## Calculated elastic constant C13 and Poisson's ratio of crystals that contain nitrogen

The 15 crystals that contain nitrogen below are listed with their elastic constant C13 and Poisson's ratio, computed by MACE-MPA-0 in MACE.

```
crystal,C13 (GPa),Poisson's ratio
Co2BrN (P3m1),14.6,0.292
AlIn2N3 (I-4m2),115.9,0.306
Al2GaN3 (P3m1),77.8,0.252
HfTi2NbN4 (P4/mmm),124.2,0.292
ScAlN2 (P3m1),123.6,0.340
V4MoN5 (R-3m),227.7,0.361
SrCuN (P6_3/mmc),38.1,0.284
Mn6Hg2CN (P4/mmm),81.6,0.244
TiAlN2 (P3m1),141.6,0.325
MoN (NiAs type),282.4,0.420
DyYN2 (P4/mmm),82.8,0.200
YSc2AlN4 (P4/mmm),119.1,0.224
HfTiN2 (P-6m2),118.5,0.246
ZrNb2CN2 (P-3m1),216.2,0.319
TaMo7N8 (P3m1),291.0,0.307
```

Crystals with a higher Poisson's ratio tend to have a higher elastic constant C13. Counter to this, Co2BrN combines a higher Poisson's ratio than YSc2AlN4 (0.292 against 0.224) with a lower elastic constant C13 (14.6 GPa against 119.1 GPa). AlIn2N3 (Poisson's ratio 0.306) and TaMo7N8 (Poisson's ratio 0.307) are nearly equal in Poisson's ratio but not in elastic constant C13, which is 115.9 GPa for AlIn2N3 and 291.0 GPa for TaMo7N8.